## Calculated maximum gap near the Fermi level, change in volume per atom and maximum atomic spin moment for point defects in crystals that contain nitrogen

For 7 point defects in crystals that contain nitrogen, the maximum gap near the Fermi level, change in volume per atom and maximum atomic spin moment were calculated with PBE, using VASP 6.6.1, and the results are collected in the following table.

```
crystal   crystal structure                      defect  max. gap near the Fermi level (eV)  change in volume (%)  max. spin moment of an atom (μB)
GaN                wurtzite  Mn-doped, cell of 36 atoms                                0.71                  0.12                             3.521
ScAl3N4                  Cm  Hf-doped, cell of 32 atoms                                2.95                  0.64                             0.202
Ta3Al3N8               R-3m   C-doped, cell of 28 atoms                                0.32                  0.92                             0.312
Ge3N4                 I-43d                     6.25% C                                0.83                  1.03                             0.365
AlN             zinc blende                    6.25% Zn                                3.14                  1.04                             0.109
GaAlN2                 P3m1  Cd-doped, cell of 36 atoms                                2.21                  2.08                             0.134
Al5GaN6                P31m  Pb-doped, cell of 36 atoms                                1.82                  4.06                             0.159
```

In general, a larger change in volume per atom goes together with a smaller maximum atomic spin moment. Not every pair follows this pattern. For Ge3N4 with 6.25% C the change in volume per atom is 1.03 % and for Hf-doped ScAl3N4 it is 0.64 %, so Ge3N4 with 6.25% C has the larger change in volume per atom, yet the maximum atomic spin moment of Ge3N4 with 6.25% C, 0.365 μB, is larger than the 0.202 μB of Hf-doped ScAl3N4. Of the crystals listed, Pb-doped Al5GaN6 has the largest change in volume per atom, 4.06 %, and Mn-doped GaN the smallest, 0.12 %. For the 3 crystals that contain gallium, the change in volume per atom averages 2.09 %, against 0.91 % for the other crystals.